# Calculated surface energy and density of states near the Fermi level of films that contain nitrogen

We calculated the surface energy and density of states near the Fermi level of 8 films that contain nitrogen with r2SCAN, using VASP 6.6.1. The results are collected in the table.

```
crystal	crystal structure	film	surface energy (J/m²)	DOS within 0.2 eV of the Fermi level (states/eV per atom)
Hf3CN2(001)	Immm	19.3 Å	2.76	0.311
ThN(001)	rock salt	10.2 Å	1.23	0.411
ZrHfN2(11-20)	P-6m2	7.9 Å	2.64	0.457
ScCu2IN2(11-20)	P-6m2	9.7 Å	0.42	0.620
TiVCN(110)	P4/mmm	6.2 Å	1.52	0.638
WMoN(100)	I-4m2	4.2 Å	1.96	0.797
MgSc2N(10-10)	P6_3/mmc	8.3 Å	1.46	0.896
Ti6NO2(11-20)	P-31m	7.7 Å	2.77	1.224
```

The surface energy ranges from 0.42 J/m² for ScCu2IN2(11-20) to 2.77 J/m² for Ti6NO2(11-20). The density of states near the Fermi level does not follow the surface energy in any clear way here. Compare Hf3CN2(001) and Ti6NO2(11-20). Their surface energy is close (2.76 J/m² against 2.77 J/m²), their density of states near the Fermi level is not (0.311 states/eV per atom against 1.224 states/eV per atom).